This table holds calculated volume per atom, band gap and density of states near the Fermi level of 9 crystals of space group Fm-3m. Method: LDA, program: CP2K 2026.2.

```
crystal    volume per atom (Å³)  band gap (eV)  DOS within 0.2 eV of the Fermi level (states/eV per atom)
Mg2CdH6                   9.103            0.0                                                      0.101
Fe3Si                    10.343            0.0                                                      0.718
GaNi3                    10.684            0.0                                                      0.739
AlFe3                    11.004            0.0                                                      0.828
Ca6SiBiN2                21.508            0.0                                                      0.486
Ca6SnBiN2                22.119            0.0                                                      0.440
Ca6PbBiN2                22.189            0.0                                                      0.432
LaMg3                    25.440            0.0                                                      0.455
Ca3Al                    29.509            0.0                                                      0.738
```

Volume per atom ranges from 9.103 Å³ for Mg2CdH6 to 29.509 Å³ for Ca3Al. Sorting by the band gap leaves the volume per atom without a clear pattern. Mean volume per atom: 23.831 Å³ for the 4 crystals that contain calcium, 13.315 Å³ for the rest. Band gaps calculated with LDA usually fall below measured values. Not every crystal here is known to be makeable. Calculations of this kind cannot settle that, and some of these crystals exist only on paper.